### Density of states near the Fermi level and volume per atom of crystals of space group C2/m that contain selenium

Each row gives the density of states near the Fermi level and volume per atom of one of 7 crystals of space group C2/m that contain selenium, as calculated with PBE in GPAW 26.7.0.

| crystal | DOS within 0.2 eV of the Fermi level (states/eV per atom) | volume per atom (Å³) |
|---|---|---|
| Ni3Se4 | 0.6 | 16.8 |
| Ta3Se4 | 0.5 | 19.9 |
| MgCu2SnSe4 | 0.4 | 21.1 |
| Zn5Te4Se | 0.3 | 23.2 |
| Cd5Te4Se | 0.3 | 27.6 |
| Pt3Te2Se4 | 0.3 | 23.4 |
| Cr2FeSe2S2 | 0.5 | 17.4 |

Volume per atom and density of states near the Fermi level tend to move in opposite directions in this table. The largest volume per atom in the table belongs to Cd5Te4Se (27.6 Å³), the smallest to Ni3Se4 (16.8 Å³).